Calculated minimum direct gaps for crystals that contain indium

This table covers 10 crystals that contain indium. Its columns hold the minimum direct gaps, which we obtain from r2SCAN+SOC calculations in the unnamed plane-wave code. PBEsol supplies the relaxed structures on which these calculations rest. The column of mean atomic mass needs no calculation. We read it off the formula.

| crystal | structure | minimum direct gap (eV) | mean atomic mass (u) |
|---|---|---|---|
| YGa2InN4 | I-4m2 | 0.7 | 50 |
| Al3InN4 | C2/m | 3.8 | 31 |
| Sc3InN4 | C2/m | 1.8 | 38 |
| YAl2InN4 | I-4m2 | 1.6 | 39 |
| AlIn2SbP2 | Imm2 | 0.7 | 73 |
| Ga3InN4 | C2/m | 1.5 | 48 |
| La2ScInO6 | P2_1/c | 4.9 | 53 |
| Y3InN4 | C2/m | 1.8 | 55 |
| AlGa2InP4 | P-4m2 | 1.7 | 51 |
| Lu3InN4 | C2/m | 1.7 | 87 |

Here the mean atomic mass gives no clear guide to the minimum direct gap.